Computed mean nearest-neighbour distance, density and density of states near the Fermi level of crystals that contain tantalum

Calculations with vdW-DF-C09, run in SIESTA, gave the mean nearest-neighbour distance, density and density of states near the Fermi level of 10 crystals that contain tantalum, which are listed in the table. No calculation was needed for the mean atomic mass, which followed from the formula.

| crystal | mean atomic mass (u) | mean nearest-neighbour distance (Å) | density (g/cm³) | DOS within 0.2 eV of the Fermi level (states/eV per atom) |
|---|---|---|---|---|
| TaNbN2 (P3m1) | 75.5 | 1.98 | 9.712 | 0.25 |
| MgTa3 (Pm-3n) | 141.8 | 2.70 | 13.113 | 1.34 |
| Sr2HfTaO6 (C2/m) | 63.1 | 2.13 | 7.883 | 0.21 |
| TaS4 (P4/mcc) | 61.8 | 2.30 | 5.652 | 0.22 |
| TaAgP2 (R-3m) | 87.7 | 2.60 | 8.647 | 0.34 |
| TaRu3 (Cu3Au type) | 121.0 | 2.73 | 13.950 | 1.09 |
| Ta3Sn (Pm-3n) | 165.4 | 2.72 | 14.954 | 1.14 |
| Ta2AsP (Imm2) | 116.9 | 2.54 | 11.809 | 0.14 |
| Ta5AlSiC3 (R3m) | 99.6 | 2.30 | 12.377 | 0.34 |
| TaSe4 (P4/mcc) | 99.4 | 2.62 | 7.407 | 0.26 |

On the whole, the density of states near the Fermi level was higher where the mean nearest-neighbour distance was larger, although the tendency was not strict. Ta2AsP did not follow this tendency. Its mean nearest-neighbour distance was larger than that of TaNbN2 (2.54 Å against 1.98 Å), yet its density of states near the Fermi level was lower, at 0.14 states/eV per atom against 0.25 states/eV per atom.

TaRu3 and MgTa3 were a further exception: TaRu3 had the larger mean nearest-neighbour distance of the two (2.73 Å against 2.70 Å), yet its density of states near the Fermi level was lower than that of MgTa3 (1.09 states/eV per atom against 1.34 states/eV per atom). Of the crystals in the table, MgTa3 had the highest density of states near the Fermi level, at 1.34 states/eV per atom, and Ta2AsP the lowest density of states near the Fermi level, at 0.14 states/eV per atom.